Calculated maximum gap near the Fermi level and maximum atomic spin moment of point defects in crystals that contain calcium

For 8 point defects in crystals that contain calcium, the table gives the maximum gap near the Fermi level and maximum atomic spin moment. These are calculated values, obtained with PBEsol in SIESTA. The crystal structures were relaxed beforehand with r2SCAN, a different method from the one used for the values here.

| crystal | crystal structure | defect | max. gap near the Fermi level (eV) | max. spin moment of an atom (μB) |
|---|---|---|---|---|
| Ca2Br3Cl | Pm | Ag-doped, cell of 24 atoms | 3.9 | 0.3 |
| CaCdSi2O6 | C2/c | Cd vacancy, cell of 39 atoms | 3.8 | 0.3 |
| CaWO4 | I4_1/a | Bi-doped, cell of 48 atoms | 3.6 | 0.2 |
| CaTaAlO5 | C2/c | Cd-doped, cell of 32 atoms | 3.4 | 0.2 |
| Ca2SiO4 | I4/mmm | Sb-doped, cell of 35 atoms | 2.5 | 0.3 |
| Ca2BrN | R-3m | Ca vacancy, cell of 27 atoms | 2.4 | 0.6 |
| Na3CaYSe4 | P-43m | Ti-doped, cell of 36 atoms | 1.7 | 1.0 |
| Ca2SnO4 | Pbam | C-doped, cell of 56 atoms | 1.0 | 1.3 |

Of all entries, Ag-doped Ca2Br3Cl has the largest maximum gap near the Fermi level (3.9 eV) and C-doped Ca2SnO4 has the smallest maximum gap near the Fermi level (1.0 eV). As a rough rule in this set, the larger the maximum atomic spin moment, the smaller the maximum gap near the Fermi level, with some pairs breaking the pattern. Compare Ag-doped Ca2Br3Cl with Cd-doped CaTaAlO5. The maximum atomic spin moment is 0.3 μB for Ag-doped Ca2Br3Cl and 0.2 μB for Cd-doped CaTaAlO5, so Ag-doped Ca2Br3Cl has the larger maximum atomic spin moment. Even so, its maximum gap near the Fermi level is larger: 3.9 eV against 3.4 eV.